We calculated the Young's modulus, transverse speed of sound and Poisson's ratio of 7 crystals that contain oxygen with SevenNet-0 in SevenNet 0.13.0, and the table collects the results.

```
crystal            Young's modulus (GPa)  transverse speed of sound (km/s)  Poisson's ratio
K2TaSbO6 (Fm-3m)                  257.55                              4.17            0.216
NaLi3Ta4O12 (R32)                 201.41                              3.39            0.238
VSn3O8 (Immm)                     188.63                              3.41            0.317
HfTiO (P2/m)                      203.46                              2.77            0.349
Mg3Zn2CdO6 (Cm)                   101.44                              2.93            0.353
LaGa2Ag3O6 (C2/m)                  90.89                              2.24            0.364
TiVO4 (Pmc2_1)                     52.23                              2.68            0.368
```

A higher Poisson's ratio tends to go with a lower transverse speed of sound in this table. The tendency does not hold for VSn3O8 and NaLi3Ta4O12. Although VSn3O8 has the higher Poisson's ratio, 0.317 compared with 0.238, its transverse speed of sound of 3.41 km/s is higher than the 3.39 km/s of NaLi3Ta4O12. Of all entries, TiVO4 has the highest Poisson's ratio (0.368) and K2TaSbO6 has the lowest (0.216). Calculations of this kind do not show whether all of these crystals can be made. Some of them exist only on paper.